**Crystals that contain mercury compared by density of states near the Fermi level and volume per atom**

The table lists the density of states near the Fermi level and volume per atom of 20 crystals that contain mercury, calculated with PBE in SIESTA.

```
crystal              DOS within 0.2 eV of the Fermi level (states/eV per atom)  volume per atom (Å³)
Ti3Hg (Pm-3n)                                                            0.879                17.527
LiY3Hg2Pd2 (R-3m)                                                        0.807                24.081
HgRuP2 (R3m)                                                             0.802                21.389
Zr3Ag3Hg2 (Pmm2)                                                         0.643                20.398
Hg2TeSe (R-3m)                                                           0.561                26.455
NaScInHg (P4/nmm)                                                        0.542                23.003
HgSbS2 (R-3m)                                                            0.488                23.469
Zn2HgSn (F-43m)                                                          0.376                20.552
Hg3As2 (Pn-3m)                                                           0.373                27.113
SrHgF3 (R3c)                                                             0.355                19.675
Ag3Hg3Sn2 (Pmm2)                                                         0.354                21.917
InHgO2 (P6_3/mmc)                                                        0.337                16.814
ZrCu2Hg (Heusler)                                                        0.336                16.157
NaHg2 (cubic Laves)                                                      0.331                24.409
LuMgHg2 (Heusler)                                                        0.320                21.127
Hg2PBr (P3m1)                                                            0.243                25.877
CdHgS2 (P4/mmm)                                                          0.222                21.371
MgHgS2 (P4/mmm)                                                          0.182                20.389
Ca2Hg2SbAs (P4mm)                                                        0.169                30.847
Hg2AsCl (P3m1)                                                           0.154                31.488
```

Hg2AsCl shows the lowest density of states near the Fermi level, 0.154 states/eV per atom, and Ti3Hg the highest, 0.879 states/eV per atom. The table reveals no clear link between the volume per atom and the density of states near the Fermi level.